Maximum atomic spin moment and gap between filled and empty levels calculated for point defects in crystals that contain silicon

For 6 point defects in crystals that contain silicon, the maximum atomic spin moment and gap between filled and empty levels were calculated with EV93 using VASP 6.6.1 and are given below. All calculations start from structures relaxed with r2SCAN.

| crystal | crystal structure | defect | max. spin moment of an atom (μB) | gap between filled and empty levels (eV) |
|---|---|---|---|---|
| CdCuAgSiS4 | I-4 | Sb-doped, cell of 32 atoms | 0.306 | 0.0 |
| BaSi2 | Pnma | V-doped, cell of 24 atoms | 2.259 | 0.0 |
| SiO2 | P4_2/mnm | Re-doped, cell of 48 atoms | 0.814 | 0.3 |
| Si2N2O | Cmc2_1 | V-doped, cell of 40 atoms | 0.952 | 0.6 |
| Si | diamond | Co-doped, cell of 32 atoms | 0.684 | 0.0 |
| CdAg2SiS4 | Pmn2_1 | Sb-doped, cell of 32 atoms | 0.174 | 0.2 |

For these crystals, the maximum atomic spin moment and the gap between filled and empty levels appear unrelated.